### Formation energy, mean nearest-neighbour distance and density of states near the Fermi level of crystals that contain tantalum

The formation energy, mean nearest-neighbour distance and density of states near the Fermi level of 12 crystals that contain tantalum were calculated with r2SCAN in VASP 6.6.1 and are tabulated below.

```
crystal          structure  formation energy (eV/atom)  mean nearest-neighbour distance (Å)  DOS within 0.2 eV of the Fermi level (states/eV per atom)
TaNbWMo3              Cmm2                     -0.0740                                 2.74                                                        0.5
TaCo2Ru             P4/mmm                     -0.1042                                 2.62                                                        0.9
Ta2NbGe3             P-3m1                      0.0032                                 2.61                                                        0.6
TaAs              P6_3/mmc                      0.0117                                 2.54                                                        0.5
TaNbWP3                 Cm                     -0.8469                                 2.49                                                        0.3
ZrTa3C4               Pmmm                     -0.8261                                 2.24                                                        0.3
TaC              rock salt                     -0.7240                                 2.23                                                        0.3
TaSeO                 Cmmm                     -1.6589                                 2.23                                                        0.4
ZrTaN               P4/nmm                     -0.8265                                 2.22                                                        0.6
Ti2Ta3C5              C2/m                     -0.9194                                 2.19                                                        0.3
CaTaO3    cubic perovskite                     -3.0316                                 2.16                                                        0.2
Ta2VN3               P-6m2                     -1.3127                                 2.16                                                        0.1
```

Among these crystals the formation energy is highest for TaAs (0.0117 eV/atom) and lowest for CaTaO3 (-3.0316 eV/atom). Formation energy and mean nearest-neighbour distance tend to rise together, a higher formation energy mostly going with a larger mean nearest-neighbour distance. The tendency does not hold for TaC and TaNbWP3: the formation energy of TaC is higher (-0.7240 eV/atom against -0.8469 eV/atom), while its mean nearest-neighbour distance is smaller (2.23 Å against 2.49 Å). TaAs and TaNbWMo3 also depart from the tendency: TaAs has the higher formation energy (0.0117 eV/atom against -0.0740 eV/atom), yet its mean nearest-neighbour distance is smaller (2.54 Å against 2.74 Å).